Below are 14 sheets that contain sulfur with their mean nearest-neighbour distance, energy above the bulk and layer spacing, each calculated with SevenNet-l3i5+D3(BJ) using SevenNet.

```
crystal       form  mean nearest-neighbour distance (Å)  energy above the bulk (J/m²)  layer spacing (Å)
Hf2TiS6   2 layers                                2.474                           0.4              5.716
HfS2      3 layers                                2.539                           0.4              5.789
ZrHfS4    2 layers                                2.547                           0.4              5.795
ZrHf3S8   2 layers                                2.541                           0.4              5.796
Hf2PS2Cl  4 layers                                2.523                           0.4              5.897
MoS2      2 layers                                2.405                           0.6              6.008
MoSeS     2 layers                                2.450                           0.5              6.175
NbS2Br2   2 layers                                2.397                           0.3              6.427
MoTeS     4 layers                                2.523                           0.6              6.454
GaS       4 layers                                2.342                           0.3              7.687
GaBiCS    2 layers                                2.179                           0.4              7.703
Ga3SeS2   2 layers                                2.363                           0.3              7.806
Sb2S3     3 layers                                2.699                           0.4              8.786
SrBiS2F   2 layers                                2.564                           0.7             13.868
```

There is no evident relation between mean nearest-neighbour distance and layer spacing in these data. For ZrHfS4 and SrBiS2F, the mean nearest-neighbour distance is close (2.547 Å, 2.564 Å), while the layer spacing is not (5.795 Å, 13.868 Å). The layer spacing is largest for SrBiS2F (13.868 Å) and smallest for Hf2TiS6 (5.716 Å). The layer spacing averages 5.799 Å over the 5 crystals that contain hafnium and 7.879 Å over all others.